The density of states near the Fermi level and defect formation energy shown below were computed for 8 point defects in crystals that contain titanium using r2SCAN in VASP 6.6.1.

```
crystal      crystal structure                                                             defect  DOS within 0.4 eV of the Fermi level (states/eV per atom)  defect formation energy (eV)
Sr2TiNbO6               P4/mmm                O vacancy (next to 1 Nb and 1 Ti), cell of 29 atoms                                                      0.289                           6.7
Zr2HfTiSi4                  Pm                                  Si interstitial, cell of 33 atoms                                                      0.334                           4.1
Ti4Al2WC3                  R3m               Al vacancy (next to 6 Al and 6 Ti), cell of 39 atoms                                                      0.424                           3.2
TiNbCN                     R3m                                       Nb vacancy, cell of 27 atoms                                                      0.273                           3.1
Ti2CoNi2Si4               P3m1               Ni vacancy (next to 5 Si and 3 Ti), cell of 35 atoms                                                      0.340                           2.2
Ti3TaSi3Ge                Pmm2                  Si-on-Ti antisite (site 3 of 3), cell of 32 atoms                                                      0.495                           1.7
HfTiN                     Cmmm                                Ti-on-Hf antisite, cell of 24 atoms                                                      0.452                           0.1
Ti2TaNbRu4                R-3m  Nb-on-Ru antisite (next to 1 Nb, 3 Ta and 4 Ti), cell of 32 atoms                                                      0.691                           0.0
```

The highest density of states near the Fermi level in the table belongs to the Nb-on-Ru antisite in Ti2TaNbRu4 (0.691 states/eV per atom), and the lowest to the Nb vacancy in TiNbCN (0.273 states/eV per atom). On the whole, the defect formation energy is lower where the density of states near the Fermi level is higher, although the trend is not strict. An example of an exception is provided by the Si interstitial in Zr2HfTiSi4 and the Nb vacancy in TiNbCN. The density of states near the Fermi level is higher for the Si interstitial in Zr2HfTiSi4 (0.334 states/eV per atom) than for the Nb vacancy in TiNbCN (0.273 states/eV per atom), but the defect formation energy is higher for the Si interstitial in Zr2HfTiSi4, at 4.1 eV against 3.1 eV.